**Calculated outward shift of the neighbours and maximum shift of a host atom of point defects in crystals that contain antimony**

For 10 point defects in crystals that contain antimony, the table gives the outward shift of the neighbours and maximum shift of a host atom. These are calculated values, obtained with r2SCAN in VASP 6.6.1.

```
crystal	crystal structure	defect	mean outward shift of neighbours (Å)	max. shift of a host atom (Å)
Al2Ga3InSb6	P3m1	Sb vacancy (site 5 of 6), cell of 35 atoms	-0.5	0.83
GaIn3Sb3P	Amm2	P vacancy, cell of 31 atoms	-0.2	0.52
Ga5InSb4As2	P3m1	Sb vacancy (site 4 of 4), cell of 35 atoms	-0.3	0.52
Al7Sb6As	R3m	Al vacancy (site 3 of 7), cell of 41 atoms	-0.2	0.22
GaIn4Sb3As2	Cm	Ga-on-Sb antisite (site 3 of 3), cell of 30 atoms	-0.2	0.19
Al3GaSbAs3	R3m	As-on-Ga antisite, cell of 32 atoms	0.1	0.19
CoSbS	P2_13	Co vacancy, cell of 23 atoms	0.0	0.15
InSb	zinc blende	Sb-on-In antisite, cell of 32 atoms	0.1	0.13
CsSbP2O8	P-3	O vacancy (4-fold site), cell of 35 atoms	-0.1	0.12
Al5GaSb2P4	Cm	Al-on-Sb antisite (next to 3 Al and 1 Ga), cell of 24 atoms	-0.1	0.11
```

By and large, the maximum shift of a host atom and the outward shift of the neighbours move in opposite directions here: where the maximum shift of a host atom is larger, the outward shift of the neighbours is usually smaller. There are exceptions, the As-on-Ga antisite in Al3GaSbAs3 among them. Its maximum shift of a host atom (0.19 Å) is larger than that of the O vacancy in CsSbP2O8 (0.12 Å), while its outward shift of the neighbours (0.1 Å) is larger than that of the O vacancy in CsSbP2O8 (−0.1 Å).

The 5 crystals that contain indium have a mean maximum shift of a host atom of 0.44 Å. The others average 0.16 Å. At 0.83 Å, the Sb vacancy in Al2Ga3InSb6 tops the table in maximum shift of a host atom, while the Al-on-Sb antisite in Al5GaSb2P4 sits at the bottom with 0.11 Å.